## Crystals that contain palladium: density and volume per atom

Below are the density and volume per atom of 18 crystals that contain palladium, as calculated using LDA in SIESTA.

```
crystal        structure  density (g/cm³)  volume per atom (Å³)
AgPd              P4/mmm            11.81                 15.07
PdPt3Si4              Pm            11.41                 14.63
Rb2PdC2            P-3m1             4.07                 24.61
FePdAs2Se2          P2_1             7.77                 16.74
PdPt2RuSi4            Pm            10.33                 14.26
NiPd2PtSi4            Pm             8.78                 13.68
NiAgPdSn            P3m1             9.42                 17.26
Ba2ZrPdO6          Fm-3m             7.16                 13.18
In4Ag6AuPd            Cm            11.14                 17.51
AuPd               Fd-3m            16.28                 15.47
ScAlPd2          Heusler             7.74                 15.26
PdF2              rutile             6.28                 12.73
PdPtSi2           Pmc2_1            10.20                 14.56
Cu3Pd           P6_3/mmc            10.53                 11.71
Ni2PdPtGe4            Pm            10.24                 14.38
PdSe2               Pbca             7.63                 19.17
Ni2AgAuPd2Sn2       P3m1            10.53                 17.20
PdBi2S6             C2/m             5.83                 22.69
```

The density ranges from 4.07 g/cm³ for Rb2PdC2 to 16.28 g/cm³ for AuPd. No clear trend links density with volume per atom across these crystals. The density follows from the mean atomic mass (in u) divided by the volume per atom (in Å³), multiplied by 1.6605 to convert to g/cm³.